### Debye temperature, elastic constant C11, minimum optical phonon frequency and Poisson's ratio across crystals that contain gallium

This memo reports Debye temperature, elastic constant C11, minimum optical phonon frequency and Poisson's ratio for 12 crystals that contain gallium. All values come from SevenNet-l3i5 calculations in SevenNet 0.13.0.

| crystal | structure | elastic Debye temperature (K) | C11 (GPa) | min. optical phonon at Γ (cm⁻¹) | Poisson's ratio |
|---|---|---|---|---|---|
| AlGaCdTe4 | I-4 | 170.40 | 34 | 48 | 0.2577 |
| AlGaIn2O4 | P-3m1 | 434.07 | 218 | 35 | 0.2757 |
| AlGa4SbAs4 | I-4m2 | 270.46 | 100 | 51 | 0.2945 |
| Cs4NbGaBr12 | R-3m | 87.72 | 13 | 14 | 0.3051 |
| GaBiTeO6 | P312 | 400.28 | 236 | 95 | 0.3057 |
| AlGaIn2O6 | R3 | 522.89 | 312 | 135 | 0.3126 |
| LuAlGa2O6 | R3 | 500.76 | 316 | 132 | 0.3149 |
| GaInS2 | P4/mmm | 257.61 | 84 | 63 | 0.3299 |
| AlGa2InO6 | P-3m1 | 514.66 | 271 | 94 | 0.3389 |
| SrAl2GaAs | P3m1 | 223.15 | 70 | 68 | 0.3659 |
| Cr2Ga | I4/mmm | 326.14 | 162 | 105 | 0.3897 |
| Ga2Ir | P4/mmm | 207.12 | 227 | 48 | 0.4106 |

At 135 cm⁻¹, the minimum optical phonon frequency of AlGaIn2O6 is the highest in the set. Cs4NbGaBr12 has the lowest, 14 cm⁻¹. The Debye temperature and the minimum optical phonon frequency mostly increase together across the table. One exception is AlGaIn2O4 compared with SrAl2GaAs. Its Debye temperature is higher (434.07 K against 223.15 K), while its minimum optical phonon frequency is lower (35 cm⁻¹ against 68 cm⁻¹). For the 5 crystals that contain oxygen, the minimum optical phonon frequency averages 98 cm⁻¹. The rest average 57 cm⁻¹. Calculations of this kind do not show whether all of these crystals can be made, and some of them exist only on paper.